We calculated formation energy and volume per atom for 12 crystals of space group C2/m that contain tin with PBE+U, using VASP, and put the results in the table below.

```
crystal      formation energy (eV/atom)  volume per atom (Å³)
CrGe2Sn7O20                      -2.053                 11.74
Ba4Cr3SnO12                      -2.538                 13.04
La2Mn2SnO9                       -2.575                 13.23
FeSn3O2F10                       -2.533                 13.53
VSnOF5                           -2.776                 13.82
Mn2Sn4O9F2                       -2.039                 14.33
NaMnSn2F11                       -2.894                 14.93
MnAg2Sn2F14                      -2.393                 15.17
MnSnBiO5                         -1.501                 15.33
Nd2EuPd5Sn5                      -0.748                 22.47
Gd4Ni2Sn5                        -0.647                 24.13
Gd2RuSn2                         -0.558                 25.16
```

The range of formation energy runs from -2.894 eV/atom for NaMnSn2F11 up to -0.558 eV/atom for Gd2RuSn2. There's a general trend here: the higher the formation energy, the larger the volume per atom, more or less.

One exception is CrGe2Sn7O20 against NaMnSn2F11: CrGe2Sn7O20 has the higher formation energy (-2.053 eV/atom versus -2.894 eV/atom), but its volume per atom is smaller, 11.74 Å³ versus 14.93 Å³. Take the 5 crystals that contain fluorine: mean formation energy -2.527 eV/atom. The others: mean formation energy -1.517 eV/atom.

The calculations say nothing about whether each of these crystals can be made, and some of them exist only on paper.